## On the maximum atomic spin moment, mean nearest-neighbour distance and formation energy of crystals that contain nitrogen

Below are maximum atomic spin moment, mean nearest-neighbour distance and formation energy of 16 crystals that contain nitrogen, all computed with PBE using the unnamed code. These calculations say nothing about whether all of the crystals can be made. Some are known only on paper.

| crystal | structure | max. spin moment of an atom (μB) | mean nearest-neighbour distance (Å) | formation energy (eV/atom) |
|---|---|---|---|---|
| Ni2BrN | P-6m2 | 0.000 | 2.24 | 0.546 |
| V3Ga2Co3N2 | P-4m2 | 0.254 | 2.07 | -0.411 |
| Nb4VN5 | C2/m | 0.268 | 2.15 | -0.954 |
| TiMoN2 | P-3m1 | 0.286 | 2.15 | -0.920 |
| Zr2NbMo3N6 | P3m1 | 0.325 | 2.18 | -0.745 |
| TiMoN2 | P3m1 | 0.367 | 2.15 | -0.931 |
| NbCr2RuN2 | P4mm | 0.400 | 2.01 | -0.210 |
| AlFe6AsN2 | I-42m | 1.604 | 2.00 | -0.156 |
| V3Mn3Ga2N2 | P-4m2 | 1.876 | 2.08 | -0.472 |
| Ti2Nb3CrN6 | Cm | 1.952 | 2.11 | -1.117 |
| ZrTiCrN3 | P3m1 | 1.998 | 2.14 | -1.242 |
| TiNb2CrN4 | P2/m | 2.020 | 2.12 | -0.994 |
| Cr2MoN3 | Immm | 2.147 | 2.06 | -0.310 |
| Mn6Zn2BN | P4/mmm | 2.223 | 2.08 | -0.086 |
| ZrCr3N4 | Cmmm | 2.370 | 2.10 | -0.694 |
| La2Mn2N3Cl3 | P-6m2 | 3.942 | 2.30 | -0.862 |

The maximum atomic spin moment spans from 0.000 μB for Ni2BrN to 3.942 μB for La2Mn2N3Cl3. No clear link between the maximum atomic spin moment and the mean nearest-neighbour distance appears here.